# Films with (001) faces: density of states near the Fermi level, work function and surface energy

The table lists the density of states near the Fermi level, work function and surface energy of 12 films with (001) faces, calculated with PBE in VASP.

```
crystal        crystal structure    film  DOS within 0.2 eV of the Fermi level (states/eV per atom)  work function (eV)  surface energy (J/m²)
NiPdGe(001)               P4/nmm  18.9 Å                                                       0.18               4.316                  1.011
NbB(001)                    Cmcm   6.3 Å                                                       0.35               3.541                  3.237
GaAu(001)                   Pnma   6.5 Å                                                       0.35               4.032                  0.669
MoP4(001)                   C2/c   8.2 Å                                                       0.40               4.822                  0.975
RhSi(001)                 P2_1/c   5.1 Å                                                       0.46               4.583                  1.412
TiAl2(001)              I4_1/amd  12.0 Å                                                       0.49               4.253                  1.586
Ti2MoSi6(001)               C222  19.6 Å                                                       0.50               3.732                  1.952
Ba2RuO4(001)              I4/mmm  13.6 Å                                                       0.51               1.976                  0.365
InAs(001)              rock salt  17.3 Å                                                       0.62               4.535                  0.296
Mg(001)                      fcc   6.8 Å                                                       0.63               3.380                  0.705
CoCu2(001)                I4/mmm  22.5 Å                                                       0.85               4.541                  1.487
TiCu(001)                 P4/nmm  11.9 Å                                                       1.17               4.138                  2.517
```

The work function and the density of states near the Fermi level appear unrelated for these crystals. The extremes of work function are MoP4(001) with 4.822 eV and Ba2RuO4(001) with 1.976 eV.